# Crystals that contain scandium: Poisson's ratio, Young's modulus and mean nearest-neighbour distance

Here 13 crystals that contain scandium appear with their Poisson's ratio, Young's modulus and mean nearest-neighbour distance, each computed with SevenNet-0 using SevenNet 0.13.0.

| crystal | Poisson's ratio | Young's modulus (GPa) | mean nearest-neighbour distance (Å) |
|---|---|---|---|
| ScAl3N4 (Pm-3m) | 0.265 | 423.2 | 2.103 |
| Sc3Al2InN6 (Cm) | 0.282 | 283.3 | 2.142 |
| YSc2N3 (Immm) | 0.276 | 268.1 | 2.273 |
| YScIn2N4 (Cm) | 0.292 | 195.4 | 2.310 |
| ScAlInN3 (P3m1) | 0.326 | 185.1 | 2.192 |
| Sc2AlRuO6 (R3) | 0.352 | 166.2 | 1.977 |
| Sc6Al3Ga2BN12 (P31m) | 0.338 | 148.4 | 1.911 |
| Sc2TaNbO8 (C2) | 0.327 | 138.4 | 1.959 |
| ScTa2GaO8 (Cm) | 0.338 | 104.5 | 1.911 |
| ScCuW2O8 (P2) | 0.369 | 97.1 | 1.928 |
| Sc2SiGe (Amm2) | 0.366 | 78.9 | 2.641 |
| ScGeSbTe4 (Cccm) | 0.287 | 51.8 | 2.957 |
| Sc9In2SnB3 (P-3m1) | 0.401 | 43.1 | 2.531 |

Of all entries, Sc9In2SnB3 reaches the highest Poisson's ratio (0.401), while ScAl3N4 stays at the lowest (0.265). Crystals with a higher Young's modulus mostly have a lower Poisson's ratio. Sc2AlRuO6 and ScGeSbTe4 go against this tendency: Sc2AlRuO6 has the higher Young's modulus (166.2 GPa against 51.8 GPa), yet its Poisson's ratio is higher (0.352 against 0.287). The mean Poisson's ratio is 0.296 for the 6 crystals that contain nitrogen and 0.349 for all others.